We calculate band gaps for 19 crystals that contain selenium with HSE06, running the unnamed code, and list the results below. Before these calculations, another method, PBEsol, relaxes the crystal structures. The column of mean atomic mass comes from the chemical formula alone.

| crystal | structure | mean atomic mass (u) | band gap (eV) |
|---|---|---|---|
| GaMo4Se8 | F-43m | 83.5 | 0.000 |
| Cd4Se3S | Cm | 89.8 | 1.707 |
| Mg2TeSe | R-3m | 63.8 | 1.171 |
| Pb2SeS | R-3m | 131.4 | 0.657 |
| ZnCdSe2 | P3m1 | 83.9 | 1.794 |
| CrNiSe2 | P-3m1 | 67.2 | 0.000 |
| GaCuTeSe | I2_12_12_1 | 85.0 | 1.181 |
| Sn2Pb6Te2Se5S | Pm | 135.2 | 0.579 |
| Hg3Pb3Te4Se2 | P3m1 | 157.6 | 0.880 |
| Cd5Te4Se | I4/mmm | 115.1 | 0.000 |
| MnSe | rock salt | 67.0 | 0.000 |
| Pb3Se2S | Immm | 135.3 | 0.638 |
| LaNbSe4 | C2/c | 91.3 | 0.332 |
| Cd4Hg2Te3Se3 | P3m1 | 122.5 | 0.190 |
| MnSeO4 | Cmcm | 33.0 | 2.396 |
| Sn2Pb6TeSe5S2 | Pm | 129.2 | 0.414 |
| WMo2Se9 | P-3m1 | 90.5 | 0.000 |
| NbBiSe4 | Cmmm | 103.0 | 0.000 |
| MgTi2Se2S2 | C2/m | 48.9 | 0.000 |

Comparing the band gap with the mean atomic mass across the table reveals no clear pattern.